Calculated minimum direct gaps of crystals of space group P-4m2 that contain nitrogen

The table lists the minimum direct gaps of 12 crystals of space group P-4m2 that contain nitrogen, calculated with r2SCAN in GPAW. All structures used here had first been relaxed with PBEsol. The mean atomic mass requires no calculation of the crystal. It follows from the formula alone.

\begin{tabular}{lrr}
\hline
crystal & minimum direct gap (eV) & mean atomic mass (u) \\
\hline
GaInN2 & 0.7 & 53.14 \\
CsLiSnN2 & 1.2 & 57.31 \\
RbTiCuN2 & 1.4 & 44.98 \\
InAlN2 & 1.6 & 42.45 \\
YInN2 & 1.9 & 57.94 \\
YGaN2 & 2.2 & 46.66 \\
ScInN2 & 2.3 & 46.95 \\
YScN2 & 2.4 & 40.47 \\
ScAlGa2N4 & 3.1 & 33.43 \\
ScGaN2 & 3.3 & 35.67 \\
ScAlN2 & 3.4 & 24.99 \\
AlBN2 & 3.6 & 16.45 \\
\hline
\end{tabular}

On the whole, a larger minimum direct gap goes with a lower mean atomic mass. ScInN2 and InAlN2 depart from this pattern. The minimum direct gap is larger for ScInN2 (2.3 eV) than for InAlN2 (1.6 eV), yet the mean atomic mass of ScInN2, at 46.95 u, is higher than the 42.45 u found for InAlN2. The comparison of YInN2 with GaInN2 gives one more exception. The minimum direct gap is larger for YInN2 (1.9 eV) than for GaInN2 (0.7 eV), whereas YInN2's mean atomic mass of 57.94 u is higher than the 53.14 u found for GaInN2. The minimum direct gap ranges from 0.7 eV for GaInN2 to 3.6 eV for AlBN2.